## Defect formation energy, outward shift of the neighbours and maximum shift of a host atom of selenium vacancies in crystals that contain sulfur

The defect formation energy, outward shift of the neighbours and maximum shift of a host atom of 9 selenium vacancies in crystals that contain sulfur were calculated with PET-OMat-S, using UPET 0.3.1, and are given in the table.

```
crystal     crystal structure                                             defect  defect formation energy (eV)  mean outward shift of neighbours (Å)  max. shift of a host atom (Å)
Mn2SeS                   R-3m                       Se vacancy, cell of 27 atoms                          2.35                                  0.14                          0.146
Sn2SeS3                  Imm2                       Se vacancy, cell of 23 atoms                          1.23                                  0.11                          0.439
TaSn2Se3S3                  –  Se vacancy (site 1 of 3), sheet, cell of 26 atoms                          1.02                                  0.07                          0.610
PtSeS                       –                Se vacancy, sheet, cell of 35 atoms                          1.65                                 -0.03                          0.114
Sb2TeSeS                    –                Se vacancy, sheet, cell of 34 atoms                          1.35                                 -0.03                          0.469
ZnHg3Se2S2               Pmm2                       Se vacancy, cell of 31 atoms                          1.26                                 -0.11                          0.786
Cd4Se3S                 P-43m                       Se vacancy, cell of 31 atoms                          2.67                                 -0.16                          0.732
Zn4SeS3                  Amm2                       Se vacancy, cell of 47 atoms                          3.17                                 -0.23                          0.707
Cd3Se2S                  P3m1         Se vacancy (site 1 of 4), cell of 35 atoms                          2.75                                 -0.41                          0.878
```

Crystals with a higher defect formation energy mostly have a smaller outward shift of the neighbours, with some exceptions. One exception: the defect formation energy of the Se vacancy in Mn2SeS is higher than that of the Se vacancy in ZnHg3Se2S2, 2.35 eV against 1.26 eV, yet its outward shift of the neighbours, 0.14 Å, is larger than -0.11 Å. Of all entries, the Se vacancy in Zn4SeS3 has the highest defect formation energy, 3.17 eV, and the Se vacancy in TaSn2Se3S3 the lowest defect formation energy, 1.02 eV. The defects are neutral. Their energies are for atoms exchanged with the pure elements.